**A table of minimum optical phonon frequency, Young's modulus and Debye temperature for crystals of space group Pmm2 that contain silicon**

Below are 12 crystals of space group Pmm2 that contain silicon. For each one the table gives the minimum optical phonon frequency, Young's modulus and Debye temperature, as calculated with PET-OMat-S in UPET 0.3.1.

```
crystal	min. optical phonon at Γ (cm⁻¹)	Young's modulus (GPa)	elastic Debye temperature (K)
Si5Pb3	21.7	30.4	153.4
Si5Sn3	48.1	86.6	328.3
Si5Ge6Sn	53.2	114.1	388.2
TiNbW2Si4	76.8	120.2	307.4
NiPtSiGe	114.5	123.4	289.4
Si5Ge3	83.1	130.7	468.2
ZrV2MoSi4	69.9	137.4	411.2
VNi2Si	136.0	143.9	404.6
Ni3Cu3Si2	114.9	145.2	391.1
CoPtSiGe	119.4	150.1	318.4
TiNbSi2	100.2	159.8	453.4
Ti2NbMoSi8	55.9	174.4	506.9
```

Crystals with a higher Debye temperature tend to have a higher Young's modulus as well, though there are exceptions. Exceptions exist. For Si5Ge3, the Debye temperature is 468.2 K and the Young's modulus 130.7 GPa, for CoPtSiGe they are 318.4 K and 150.1 GPa, so the Debye temperature of Si5Ge3 is higher while its Young's modulus is lower. Not every crystal here is necessarily makeable, and these calculations cannot settle that. Some exist only on paper.